Titanium-doped crystals and their change in volume per atom, density of states near the Fermi level and distance to the site's neighbours

The change in volume per atom, density of states near the Fermi level and distance to the site's neighbours in this table came from r2SCAN calculations run in VASP, one for each of the 12 titanium-doped crystals.

```
crystal  crystal structure                      defect  change in volume (%)  DOS within 0.4 eV of the Fermi level (states/eV per atom)  mean distance to neighbours (Å)
V3B2                P4/mbm  Ti-doped, cell of 30 atoms                  0.99                                                      0.408                           2.3034
WMo2             CdI2 type  Ti-doped, cell of 27 atoms                 -0.08                                                      0.531                           2.7513
Pd                     fcc  Ti-doped, cell of 27 atoms                 -0.12                                                      1.413                           2.7283
TaNbC2              P4/mmm  Ti-doped, cell of 32 atoms                 -0.53                                                      0.332                           2.2044
ZrHfCN                P3m1  Ti-doped, cell of 36 atoms                 -0.83                                                      0.294                           2.2632
Zr3HfN4               Cmmm  Ti-doped, cell of 32 atoms                 -0.86                                                      0.325                           2.2385
Hf4CN3                Cmmm  Ti-doped, cell of 32 atoms                 -0.89                                                      0.255                           2.2514
AuSn             NiAs type  Ti-doped, cell of 32 atoms                 -1.01                                                      0.383                           2.7989
Zr2HfN3              P-3m1  Ti-doped, cell of 24 atoms                 -1.18                                                      0.321                           2.2340
ScAl2          cubic Laves  Ti-doped, cell of 24 atoms                 -1.56                                                      0.493                           3.1265
ZrBeB                P-6m2  Ti-doped, cell of 24 atoms                 -1.94                                                      0.389                           2.5831
Sc2BC2              I4/mmm  Ti-doped, cell of 25 atoms                 -2.02                                                      0.328                           2.2451
```

On the whole, density of states near the Fermi level and distance to the site's neighbours moved together here. Where the density of states near the Fermi level was higher, the distance to the site's neighbours was mostly larger. Ti-doped TaNbC2 and Ti-doped ZrHfCN were among the cases that broke the trend. With 0.332 states/eV per atom, Ti-doped TaNbC2 had a density of states near the Fermi level that was higher than the 0.294 states/eV per atom of Ti-doped ZrHfCN, and still its distance to the site's neighbours of 2.2044 Å was smaller than the 2.2632 Å of Ti-doped ZrHfCN. Of all the crystals, Ti-doped Pd had the highest density of states near the Fermi level, 1.413 states/eV per atom, and Ti-doped Hf4CN3 had the lowest density of states near the Fermi level, 0.255 states/eV per atom.